Each row gives the density and volume per atom of one of 13 crystals that contain oxygen, as calculated with PBEsol in VASP.

```json
[
  {"crystal": "CoO", "structure": "CsCl type", "density (g/cm³)": 7.33, "volume per atom (Å³)": 8.5},
  {"crystal": "AlGa3O6", "structure": "R3", "density (g/cm³)": 5.86, "volume per atom (Å³)": 9.4},
  {"crystal": "Ti8N5O3", "structure": "R-3m", "density (g/cm³)": 5.50, "volume per atom (Å³)": 9.4},
  {"crystal": "ZnO", "structure": "NiAs type", "density (g/cm³)": 6.84, "volume per atom (Å³)": 9.9},
  {"crystal": "SiO2", "structure": "P4_2/nmc", "density (g/cm³)": 2.97, "volume per atom (Å³)": 11.2},
  {"crystal": "Cu3O2", "structure": "I4/mmm", "density (g/cm³)": 6.44, "volume per atom (Å³)": 11.5},
  {"crystal": "Ta3Au2AsO13", "structure": "Cm", "density (g/cm³)": 7.74, "volume per atom (Å³)": 13.8},
  {"crystal": "SnO2", "structure": "CdI2 type", "density (g/cm³)": 5.76, "volume per atom (Å³)": 14.5},
  {"crystal": "Ta4O", "structure": "P1", "density (g/cm³)": 15.79, "volume per atom (Å³)": 15.6},
  {"crystal": "LaRuAsO", "structure": "P4/nmm", "density (g/cm³)": 7.80, "volume per atom (Å³)": 17.6},
  {"crystal": "PbO", "structure": "Cccm", "density (g/cm³)": 9.41, "volume per atom (Å³)": 19.7},
  {"crystal": "In2O", "structure": "antifluorite", "density (g/cm³)": 6.65, "volume per atom (Å³)": 20.4},
  {"crystal": "La2O3", "structure": "P-62m", "density (g/cm³)": 4.84, "volume per atom (Å³)": 22.3}
]
```

In this table, volume per atom and density show no clear relation. Rule: density = mean atomic mass / volume per atom. For u and Å³, the factor 1.6605 converts the result to g/cm³. Of all entries, Ta4O has the highest density, at 15.79 g/cm³, and SiO2 the lowest, at 2.97 g/cm³.